Worked example: minimum optical phonon frequency, mean nearest-neighbour distance and maximum zone-centre phonon frequency without LO shift of crystals of space group C2/m

All the values in the table below come from calculations, not measurements: PBEsol in the unnamed plane-wave code was used to work out the minimum optical phonon frequency, mean nearest-neighbour distance and maximum zone-centre phonon frequency without LO shift of 11 crystals of space group C2/m.

| crystal | min. optical phonon at Γ (cm⁻¹) | mean nearest-neighbour distance (Å) | max. phonon at Γ, no LO shift (cm⁻¹) |
|---|---|---|---|
| Ti4MoN5 | 118.40 | 2.076 | 623 |
| SrW2O6 | 110.85 | 1.967 | 763 |
| Ni3Sn4 | 96.04 | 2.570 | 247 |
| Ru3OsSb8 | 66.54 | 2.619 | 245 |
| Ga3InN4 | 60.04 | 2.090 | 626 |
| ScIn2Cu3O6 | 58.53 | 1.902 | 665 |
| SnPb3Se4 | 44.82 | 3.007 | 143 |
| Tl2BiSbTe4 | 38.88 | 3.143 | 129 |
| CsCu3S2 | 29.44 | 2.446 | 326 |
| Ca2LaTaO6 | -38.62 | 2.096 | 762 |
| HfSe4C | -113.87 | 2.077 | 874 |

In most cases, a crystal whose maximum zone-centre phonon frequency without LO shift is higher has a smaller mean nearest-neighbour distance. Compared with Ti4MoN5, Ca2LaTaO6 has the higher maximum zone-centre phonon frequency without LO shift (762 cm⁻¹ against 623 cm⁻¹), yet its mean nearest-neighbour distance of 2.096 Å is larger than the 2.076 Å of Ti4MoN5. The mean nearest-neighbour distance ranges from 1.902 Å for ScIn2Cu3O6 up to 3.143 Å for Tl2BiSbTe4.

If you spot a negative frequency among the phonons below, do not treat it as an ordinary number. It marks an imaginary frequency, which shows that this arrangement of atoms is not stable.